Point defects in crystals that contain nitrogen: calculated change in volume per atom and density of states near the Fermi level

For 15 point defects in crystals that contain nitrogen, the change in volume per atom and density of states near the Fermi level given below were calculated with PBEsol using VASP 6.6.1.

| crystal | crystal structure | defect | change in volume (%) | DOS within 0.4 eV of the Fermi level (states/eV per atom) |
|---|---|---|---|---|
| TaWCN | Pmm2 | 25% Si | 6.14 | 0.155 |
| Al3GaAs2N2 | R3m | Si-doped, cell of 32 atoms | 5.24 | 0.143 |
| ZrTiN2 | Cmmm | 25% Sn | 4.16 | 0.326 |
| TaWN2 | Pmm2 | 12.5% Sb | 2.46 | 0.337 |
| TaNbN | Cm | 16.7% Sn | 2.23 | 0.395 |
| WN | WC type | 25% O, +0.8% biaxial strain in the (0001) plane | 1.99 | 0.472 |
| Hf2Ti3N5 | R-3m | 11.1% Zr | 1.75 | 0.373 |
| TiMoN2 | P-6 | 11.1% Hf | 1.37 | 0.193 |
| TaNbN2 | P-6 | 16.7% C | 0.99 | 0.131 |
| HfN | zinc blende | B-doped, cell of 32 atoms | 0.90 | 0.324 |
| W4MoN5 | P-6m2 | C-doped, cell of 40 atoms | 0.13 | 0.511 |
| Hf4N3 | R3m | 8.33% H | -0.07 | 0.356 |
| TaNbCN | R3m | W-doped, cell of 28 atoms | -0.30 | 0.300 |
| Zr3HfN4 | P-3m1 | 5.56% Ti | -0.79 | 0.270 |
| InN | rock salt | 25% V | -5.08 | 0.374 |

- Of all entries, TaWCN with 25% Si has the largest change in volume per atom (6.14 %) and InN with 25% V has the smallest (-5.08 %).
- Knowing the density of states near the Fermi level of a crystal in this table says little about its change in volume per atom.
- With densities of states near the Fermi level of 0.373 states/eV per atom and 0.374 states/eV per atom, Hf2Ti3N5 with 11.1% Zr and InN with 25% V are almost equal in this respect. Their changes in volume per atom, 1.75 % and -5.08 %, are not.